For 8 point defects in crystals that contain titanium, the distance to the site's neighbours, maximum atomic spin moment and change in volume per atom were calculated with PBEsol using the unnamed code. The results are collected in the following table.

```
crystal    crystal structure                      defect  mean distance to neighbours (Å)  max. spin moment of an atom (μB)  change in volume (%)
PbTiO3                  P4mm  Re-doped, cell of 40 atoms                             2.43                              1.29                   1.6
TiV3O8                  Cmmm   N-doped, cell of 24 atoms                             1.92                              0.87                   1.5
TiO2                    Pbcn   P-doped, cell of 24 atoms                             2.21                              0.23                   8.8
TiNbO4                 I-4m2  Hf-doped, cell of 30 atoms                             2.07                              0.36                   2.4
Mg2TiO4               spinel                    3.12% Cl                             2.39                              0.36                   2.1
Ti2Al3Co3                R3m                    8.33% Cd                             2.85                              1.89                   1.2
TiCo               CsCl type  Rh-doped, cell of 32 atoms                             2.60                              0.84                   1.0
Zr3TiO8                P-43m  Bi-doped, cell of 48 atoms                             2.10                              0.15                   2.0
```

The maximum atomic spin moment ranges from 0.15 μB for Bi-doped Zr3TiO8 to 1.89 μB for Ti2Al3Co3 with 8.33% Cd. The maximum atomic spin moment and the change in volume per atom tend to move in opposite directions: where the maximum atomic spin moment is larger, the change in volume per atom is mostly smaller. Re-doped PbTiO3 and Rh-doped TiCo run against this tendency. Re-doped PbTiO3 has the larger maximum atomic spin moment of the two (1.29 μB against 0.84 μB), yet its change in volume per atom is larger (1.6 % against 1.0 %). The comparison of Hf-doped TiNbO4 with Bi-doped Zr3TiO8 gives one more exception. Hf-doped TiNbO4 has the larger maximum atomic spin moment (0.36 μB, against 0.15 μB for Bi-doped Zr3TiO8), while its change in volume per atom of 2.4 % is nonetheless larger than the 2.0 % found for Bi-doped Zr3TiO8.